**The distance to the site's neighbours and change in volume per atom of point defects in crystals that contain tantalum**

The table lists the distance to the site's neighbours and change in volume per atom of 14 point defects in crystals that contain tantalum. All values were calculated with PET-OMat-S in UPET 0.3.1.

| crystal | crystal structure | defect | mean distance to neighbours (Å) | change in volume (%) |
|---|---|---|---|---|
| TaCrO4 | Cmmm | Hf-doped, cell of 24 atoms | 2.08 | 0.82 |
| TiTaCN | R3m | Nb-doped, cell of 28 atoms | 2.23 | 0.09 |
| HfTaC2 | Cm | 8.33% N | 2.29 | −0.33 |
| Ta2Nb3C5 | R-3m | Bi-doped, cell of 40 atoms | 2.39 | 2.57 |
| TaCo4Mo | F-43m | Au-doped, cell of 24 atoms | 2.48 | 2.99 |
| TaMnSi | P-62m | Ge-doped, cell of 27 atoms | 2.49 | 0.70 |
| TaNbC | P3m1 | 25% Pb | 2.61 | 4.41 |
| TaAlCo2 | Heusler | Pb-doped, cell of 32 atoms | 2.68 | 2.16 |
| Ta2Cu3 | I4/mmm | Zn-doped, cell of 25 atoms | 2.72 | 0.54 |
| TaW | P2/m | V-doped, cell of 32 atoms | 2.76 | −0.80 |
| TaW3Si8 | I4/mmm | Bi-doped, cell of 24 atoms | 2.78 | 4.14 |
| TaMo | Cmmm | Sc-doped, cell of 32 atoms | 2.84 | 0.38 |
| TaV2 | cubic Laves | W-doped, cell of 24 atoms | 2.97 | −0.66 |
| TaNb | P4/nmm | 25% Hf | 3.01 | 2.67 |

Of all crystals in the table, TaNb with 25% Hf has the largest distance to the site's neighbours, at 3.01 Å. The smallest distance to the site's neighbours belongs to Hf-doped TaCrO4, at 2.08 Å. The change in volume per atom does not follow the distance to the site's neighbours in any clear way. Neither rises nor falls with the other. The 4 crystals that contain carbon have a mean distance to the site's neighbours of 2.38 Å. The others have a mean of 2.68 Å. The distance to the site's neighbours of V-doped TaW is 2.76 Å, and that of Bi-doped TaW3Si8 is 2.78 Å. These are close. The change in volume per atom is not: −0.80 % for V-doped TaW, 4.14 % for Bi-doped TaW3Si8.